Table of density, volume per atom and minimum direct gap: crystals that contain nitrogen

Using GPAW 26.7.0, the density, volume per atom and minimum direct gap of 10 crystals that contain nitrogen were calculated with r2SCAN. The results are set out in the table below. Unlike the other columns, the mean atomic mass was not calculated but taken from the formula.

```
crystal   structure  density (g/cm³)  mean atomic mass (u)  volume per atom (Å³)  minimum direct gap (eV)
GaInN2         R-3m             8.03                  53.1                 10.99                     1.17
Ba2AuN          R3m             7.06                 121.4                 28.55                     1.07
GeN2           Pa-3             6.53                  33.5                  8.53                     3.43
Sr2HgN2      I4/mmm             6.59                  80.8                 20.36                     1.25
Mg2ZnN2       P-3m1             4.18                  28.4                 11.27                     1.36
CaHfN2     I4_1/amd             7.92                  61.6                 12.93                     0.55
MgGeN2         R-3m             5.51                  31.2                  9.42                     3.49
Sc4InN5        Immm             5.20                  36.5                 11.64                     1.23
YScAlN3        Imm2             4.84                  33.8                 11.59                     1.56
Al4SbP2N      P-4m2             3.32                  38.2                 19.14                     0.56
```

Looking down the column for minimum direct gap, we find the largest value for MgGeN2 (3.49 eV) and the smallest for CaHfN2 (0.55 eV). Crystals with a larger minimum direct gap mostly have a lower mean atomic mass. Not every pair fits, however. For Sr2HgN2 and Al4SbP2N the minimum direct gap is 1.25 eV and 0.56 eV, and the mean atomic mass is 80.8 u and 38.2 u, so the larger minimum direct gap here goes with the higher mean atomic mass.